Crystals that contain silicon: densities of states near the Fermi level

The table lists the densities of states near the Fermi level of 15 crystals that contain silicon, calculated with PBE in SIESTA. Prior to these calculations, all structures were relaxed with PBEsol. The mean atomic mass is included for reference. It is derived from the formula rather than from the calculations.

```
crystal,mean atomic mass (u),DOS within 0.2 eV of the Fermi level (states/eV per atom)
SiC (rock salt),20,0.14
CoCuSi4 (R-3m),39,0.27
TiMoSi4 (Amm2),43,0.61
MnCo2Si (Heusler),50,0.30
CoCuSi2As2 (R3m),55,0.55
Y3Si2Cl (P-3m1),60,0.33
HfTi2NbSi4 (Pmmm),60,0.55
ZrTiSiGe (P2_1/m),60,0.39
WMoSi4 (C2/m),65,0.08
HfTiSi2 (P2_1/m),71,0.27
YRu3Si2 (P6/mmm),75,0.92
Y3Si2I (P-3m1),75,0.31
ScTaSiGe (Pmc2_1),82,0.23
NiPt3Si4 (Pm),95,0.26
TaWSiC (C2/m),101,0.40
```

No crystal in the table exceeds the density of states near the Fermi level of YRu3Si2 (0.92 states/eV per atom), and none falls below that of WMoSi4 (0.08 states/eV per atom). The mean atomic mass shows no systematic dependence on the density of states near the Fermi level for these crystals.